### On the density of states near the Fermi level, mean nearest-neighbour distance and lattice parameter b of crystals of space group P2/m that contain selenium

For 9 crystals of space group P2/m that contain selenium, the density of states near the Fermi level, mean nearest-neighbour distance and lattice parameter b were calculated with rVV10 in the unnamed code, and the results are collected in the following table. The mean atomic mass given in the table is not a result of the calculations but follows directly from the formula.

```
crystal  DOS within 0.2 eV of the Fermi level (states/eV per atom)  mean nearest-neighbour distance (Å)  b (Å)  mean atomic mass (u)
IrRuSe4                                                      1.063                                 2.53   3.67                101.53
IrOsSe4                                                      0.997                                 2.53   3.69                116.39
PtMoSe4                                                      0.637                                 2.58   3.61                101.15
NbPtSe4                                                      0.620                                 2.60   3.71                100.64
TaPtSe4                                                      0.572                                 2.60   3.71                115.32
PtWSe4                                                       0.558                                 2.57   3.61                115.80
TiIrSe4                                                      0.535                                 2.56   3.68                 92.66
ZrTiSe4                                                      0.211                                 2.63   3.71                 75.83
GeSeS                                                        0.205                                 2.52   3.59                 61.22
```

A tendency is seen for the mean nearest-neighbour distance to increase with the lattice parameter b: crystals with a larger lattice parameter b mostly show a larger mean nearest-neighbour distance. Comparison of IrOsSe4 with PtMoSe4 shows a departure from this pattern. The lattice parameter b of IrOsSe4 is larger (3.69 Å compared with 3.61 Å), whereas its mean nearest-neighbour distance is smaller (2.53 Å compared with 2.58 Å).